# Computed mean nearest-neighbour distance and surface energy for a set of films that contain germanium

Listed below are 12 films that contain germanium together with their mean nearest-neighbour distance and surface energy, as calculated with CHGNet 0.3.0 in the chgnet package.

| crystal | crystal structure | film | mean nearest-neighbour distance (Å) | surface energy (J/m²) |
|---|---|---|---|---|
| MnNi2Ge(110) | Heusler | 8.2 Å | 2.4396 | 0.82 |
| TiGeO4(001) | P2_1/c | 9.8 Å | 1.8547 | 0.74 |
| CaMn2Ge2(100) | I4/mmm | 7.9 Å | 2.5745 | 0.90 |
| GeC(11-20) | R-3m | 4.9 Å | 1.7159 | 0.43 |
| Ta3SiGe5(001) | C2 | 20.3 Å | 2.6465 | 0.74 |
| CeCu2SiGe(100) | I4mm | 4.1 Å | 2.5162 | 0.82 |
| PdGe(010) | Pnma | 7.1 Å | 2.5079 | 0.61 |
| Ge2TeSe(010) | Cm | 8.1 Å | 2.6869 | 0.13 |
| GeSnO4(001) | I4_1/a | 5.4 Å | 1.8541 | 0.35 |
| GeSe2(110) | Pa-3 | 7.2 Å | 2.4730 | 0.07 |
| Mn2SiGe(100) | P2_1 | 9.2 Å | 2.3858 | 0.81 |
| RhGe(001) | Pnma | 9.7 Å | 2.4882 | 0.79 |

Knowing the surface energy of a crystal here tells us little about its mean nearest-neighbour distance, since the two do not appear to be related in any clear way. If we separate out the 3 crystals that contain manganese, their mean surface energy comes to 0.84 J/m², while the rest average 0.52 J/m². Of the crystals in the table, CaMn2Ge2(100) has the highest surface energy, at 0.90 J/m², and GeSe2(110) the lowest, at 0.07 J/m².